For 14 crystals with the wurtzite structure, I calculated lattice thermal conductivity at 300 K, Debye temperature and lattice parameter c with PET-OMAD-S in UPET, and the table collects them.

| crystal | lattice thermal conductivity at 300 K (W/(m K)) | elastic Debye temperature (K) | c (Å) |
|---|---|---|---|
| AlAs | 57 | 361.37 | 6.587 |
| MgSe | 12 | 210.11 | 6.779 |
| CdTe | 5 | 154.54 | 7.532 |
| SiC | 476 | 1142.89 | 5.050 |
| MgTe | 8 | 181.64 | 7.410 |
| CdS | 15 | 213.30 | 6.716 |
| AlP | 73 | 502.40 | 6.342 |
| ZnTe | 17 | 220.78 | 7.061 |
| GaAs | 27 | 308.04 | 6.586 |
| BeTe | 71 | 329.56 | 6.531 |
| CdSe | 8 | 175.13 | 7.026 |
| BP | 433 | 981.00 | 5.279 |
| BeO | 347 | 1192.52 | 4.378 |
| BN | 671 | 1833.76 | 4.201 |

For CdTe the Debye temperature is 154.54 K, the lowest in the set, whereas BN reaches 1833.76 K, the highest. By and large, the Debye temperature is higher for crystals whose lattice thermal conductivity at 300 K is higher. An exception shows up with SiC, whose lattice thermal conductivity at 300 K of 476 W/(m K) is higher than that of BeO (347 W/(m K)). Its Debye temperature, 1142.89 K, is nonetheless lower than the 1192.52 K of BeO.